Results for point defects in crystals that contain indium: distance to the site's neighbours, maximum gap near the Fermi level and change in volume per atom

We calculated the distance to the site's neighbours, maximum gap near the Fermi level and change in volume per atom of 9 point defects in crystals that contain indium with HSE06, running VASP, and the values are set out in the table below.

| crystal | crystal structure | defect | mean distance to neighbours (Å) | max. gap near the Fermi level (eV) | change in volume (%) |
|---|---|---|---|---|---|
| TaInO4 | P2/c | Zn-doped, cell of 24 atoms | 2.129 | 4.805 | -1.30 |
| In2Ge2O7 | C2/m | 25% Si | 1.637 | 4.078 | -2.07 |
| In2O3 | R-3c | 25% Au | 2.210 | 1.585 | 0.62 |
| AlInAs2 | P3m1 | Si-doped, cell of 36 atoms | 2.473 | 0.933 | 0.10 |
| AgInTe2 | P-4m2 | Ga-doped, cell of 32 atoms | 2.664 | 0.738 | -1.26 |
| InAs | zinc blende | Te-doped, cell of 32 atoms | 2.818 | 0.480 | 2.17 |
| InCuSe2 | I-42d | Pd-doped, cell of 32 atoms | 2.480 | 0.360 | -2.16 |
| InCuTe2 | I-42d | 12.5% Bi | 2.769 | 0.349 | 0.65 |
| InSb | wurtzite | 4.17% Cd | 2.810 | 0.328 | -0.33 |

Crystals with a larger distance to the site's neighbours tended to have a smaller maximum gap near the Fermi level. One exception was Te-doped InAs: its distance to the site's neighbours was larger than that of InCuTe2 with 12.5% Bi (2.818 Å against 2.769 Å), yet its maximum gap near the Fermi level, 0.480 eV, was larger than the 0.349 eV of InCuTe2 with 12.5% Bi. The 3 crystals that contain oxygen had a mean maximum gap near the Fermi level of 3.489 eV, the others one of 0.531 eV. The maximum gap near the Fermi level ranged from 0.328 eV for InSb with 4.17% Cd to 4.805 eV for Zn-doped TaInO4.